**Crystals that contain oxygen and their density of states near the Fermi level and maximum atomic spin moment**

We use the unnamed code with PBE+U to calculate the density of states near the Fermi level and maximum atomic spin moment of 7 crystals that contain oxygen. The table shows the results.

\begin{tabular}{lrr}
\hline
crystal & DOS within 0.2 eV of the Fermi level (states/eV per atom) & max. spin moment of an atom (μB) \\
\hline
MnInO3 (P6\_3/mmc) & 0.1 & 3.5 \\
YFeO3 (cubic perovskite) & 0.2 & 3.9 \\
Sr2TiCrO6 (P4/mmm) & 0.4 & 1.9 \\
NbRuO4 (Cmmm) & 0.6 & 0.6 \\
YVO3 (cubic perovskite) & 0.6 & 1.5 \\
FeO (rock salt) & 0.7 & 3.6 \\
CoO (rock salt) & 2.3 & 2.4 \\
\hline
\end{tabular}

At 3.9 μB, the maximum atomic spin moment of YFeO3 is the largest maximum atomic spin moment in the table. The smallest maximum atomic spin moment belongs to NbRuO4, with 0.6 μB. Sorting the crystals by density of states near the Fermi level does not bring the maximum atomic spin moment into any clear order.